Here are 9 point defects in crystals that contain sulfur. Their change in volume per atom and substitution energy were calculated with PBEsol in VASP.

| crystal | crystal structure | defect | change in volume (%) | substitution energy (eV) |
|---|---|---|---|---|
| Te2S | C2 | P-doped, cell of 24 atoms | -2.97 | 0.436 |
| CuCSN | R3m | Ni-doped, cell of 32 atoms | -1.75 | 0.439 |
| Hg2SeS | P3m1 | Ga-doped, cell of 36 atoms | -0.68 | -0.700 |
| MgS | NiAs type | Mn-doped, cell of 36 atoms | -0.27 | 2.094 |
| Al2CdS4 | spinel | Si-doped, cell of 28 atoms | -0.03 | 2.399 |
| Mg3TeSeS | P3m1 | Cd-doped, cell of 24 atoms | 0.63 | 1.369 |
| Ni3Sn2S2 | R-3m | Se-doped, cell of 28 atoms | 0.76 | 0.427 |
| PdS | P4_2/m | As-doped, cell of 32 atoms | 0.80 | 1.127 |
| Cu10Hg2Sb4S13 | I-42m | Ca-doped, cell of 29 atoms | 2.69 | -2.765 |

The highest substitution energy belongs to Si-doped Al2CdS4 (2.399 eV) and the lowest to Ca-doped Cu10Hg2Sb4S13 (-2.765 eV). In this set, the change in volume per atom shows no clear trend with the substitution energy.